For 8 crystals that contain zirconium, the following table gives the minimum direct gaps as calculated with rSCAN in VASP 6.6.1. The atomic positions and cell shapes were relaxed in advance, using PBEsol. The mean atomic mass is fixed by the formula, so it is not a calculated result like the rest. Not all of these crystals are known to be makeable. Calculations like these cannot show that, and some of the crystals exist only on paper.

```
crystal	minimum direct gap (eV)	mean atomic mass (u)
Cs2ZrI3Cl3 (R3m)	2.393	93.79
ZrTi2Pb3O9 (Pm)	2.571	63.50
CsZr2BiO6 (P4/mmm)	3.085	62.03
SrZr2PbO6 (Fm-3m)	3.598	57.33
BaCaZrTiO6 (F-43m)	2.869	41.25
ZrO2 (I4_1/amd)	4.718	41.07
ZrTi3O8 (Pm)	3.625	30.23
ZrSi3O8 (Cmmm)	3.513	25.29
```

The minimum direct gap and the mean atomic mass mostly pull in opposite directions here: a larger minimum direct gap usually comes with a lower mean atomic mass. Not all crystals follow this pattern. The minimum direct gap is larger for ZrO2 (4.718 eV) than for ZrSi3O8 (3.513 eV), whereas the mean atomic mass of ZrO2 (41.07 u) is higher than that of ZrSi3O8 (25.29 u). The minimum direct gap ranges from 2.393 eV for Cs2ZrI3Cl3 up to 4.718 eV for ZrO2.